### Comparing crystals with the fcc structure by density and volume per atom

What follows is a set of 6 crystals with the fcc structure, with the density and volume per atom of each worked out by calculation with r2SCAN in the unnamed code.

| crystal | density (g/cm³) | volume per atom (Å³) |
|---|---|---|
| C | 2.68 | 7.44 |
| B | 3.08 | 5.82 |
| Sn | 7.21 | 27.33 |
| Gd | 7.56 | 34.54 |
| Nb | 8.25 | 18.69 |
| Tl | 11.38 | 29.82 |

Where the density is higher, the volume per atom is usually larger as well. The trend is not without exceptions. The density of B is higher than that of C, 3.08 g/cm³ compared with 2.68 g/cm³, but the volume per atom of B is smaller: 5.82 Å³ against 7.44 Å³. Mean atomic mass divided by volume per atom gives the density. Working in u and Å³, the ratio needs multiplying by 1.6605 to come out in g/cm³. Of all the crystals here, Gd has the largest volume per atom, at 34.54 Å³, and B the smallest volume per atom, at 5.82 Å³.